### Crystals that contain cobalt: formation energy, mean nearest-neighbour distance and maximum atomic spin moment

Calculations with PBEsol in SIESTA 5.4.2 provide the formation energy, mean nearest-neighbour distance and maximum atomic spin moment of the 10 crystals that contain cobalt gathered in the table below. The column of mean atomic masses is derived from the formulae and does not depend on the calculations.

| crystal | formation energy (eV/atom) | mean atomic mass (u) | mean nearest-neighbour distance (Å) | max. spin moment of an atom (μB) |
|---|---|---|---|---|
| CoAg (R-3m) | 0.484 | 83.4 | 2.68 | 1.745 |
| Co3Mo (P-6m2) | 0.178 | 68.2 | 2.47 | 1.607 |
| CoCu (Pmm2) | 0.156 | 61.2 | 2.44 | 1.555 |
| Co2Pd (CdI2 type) | 0.088 | 74.8 | 2.46 | 1.756 |
| MnFe2Co (Cmmm) | 0.063 | 56.4 | 2.41 | 2.359 |
| Co7Cu (P4/mmm) | 0.059 | 59.5 | 2.43 | 1.617 |
| Fe4Co5Pd (Cmmm) | 0.059 | 62.4 | 2.41 | 2.601 |
| CoNiPt2 (P3m1) | 0.019 | 126.9 | 2.51 | 1.914 |
| ZnCoCu4Pb2Se8 (Amm2) | −0.149 | 89.0 | 2.42 | 1.562 |
| Na2CoPbO4 (C2/m) | −1.226 | 47.0 | 2.19 | 2.659 |

Among these crystals the mean nearest-neighbour distance is largest for CoAg, at 2.68 Å, and smallest for Na2CoPbO4, at 2.19 Å. Comparing the mean atomic mass with the mean nearest-neighbour distance, one finds that the two mostly rise together, a higher mean atomic mass going with a larger mean nearest-neighbour distance in most of the table. Compare ZnCoCu4Pb2Se8 and Co3Mo. Although the mean atomic mass of ZnCoCu4Pb2Se8 is higher (89.0 u against 68.2 u), its mean nearest-neighbour distance (2.42 Å) is smaller than the 2.47 Å of Co3Mo.